The table below lists the static permittivity and minimum direct gap of 7 crystals that contain silicon, all of which were calculated with r2SCAN in the unnamed code.

```
crystal           structure  static relative permittivity  minimum direct gap (eV)
Mg2SiGeO6                R3                          9.79                     5.78
Ca2SiO4              I4/mmm                         14.80                     5.71
SrSiO3     cubic perovskite                         20.53                     4.48
Si3N4                 Fd-3m                         12.00                     4.05
BeAl2SiN4             I-42m                          8.59                     4.04
HfPtSi         half-Heusler                         17.85                     2.47
ZnSiP2                I-42d                         11.22                     1.56
```

The largest minimum direct gap in the table belongs to Mg2SiGeO6 (5.78 eV), and the smallest to ZnSiP2 (1.56 eV). Knowing the static permittivity of a crystal in this table tells us little about its minimum direct gap. If we group together the 3 crystals that contain oxygen, their mean minimum direct gap comes to 5.32 eV, while the other crystals average 3.03 eV.